Computed degree of spin polarisation near the Fermi level, mean nearest-neighbour distance and density of crystals of three elements

I calculated the degree of spin polarisation near the Fermi level, mean nearest-neighbour distance and density of 8 crystals of three elements with PBEsol, using SIESTA, and collected the results in the following table.

\begin{tabular}{lrrr}
\hline
crystal & degree of spin polarisation (\%) & mean nearest-neighbour distance (Å) & density (g/cm³) \\
\hline
NbVO4 (I-4m2) & 90.3 & 1.97 & 4.8 \\
ZrCoF6 (Fm-3m) & 100.0 & 2.00 & 3.4 \\
NaFeF3 (Cmcm) & 100.0 & 2.10 & 4.0 \\
Hf2Ti2N3 (R3m) & 0.4 & 2.16 & 10.0 \\
CoCuSe2 (P3m1) & 15.0 & 2.31 & 6.0 \\
VPtSi (half-Heusler) & 97.9 & 2.50 & 9.5 \\
CoCu4Ag (Cm) & 65.6 & 2.52 & 9.6 \\
Mn2FePd3 (Cmmm) & 69.3 & 2.64 & 9.6 \\
\hline
\end{tabular}

Crystals with a higher density tended to have a lower degree of spin polarisation near the Fermi level. Mn2FePd3 and CoCuSe2 went against this. With 9.6 g/cm³, Mn2FePd3 had a higher density than CoCuSe2, which had 6.0 g/cm³. Even so, the degree of spin polarisation near the Fermi level of Mn2FePd3, 69.3 %, was higher than that of CoCuSe2, 15.0 %.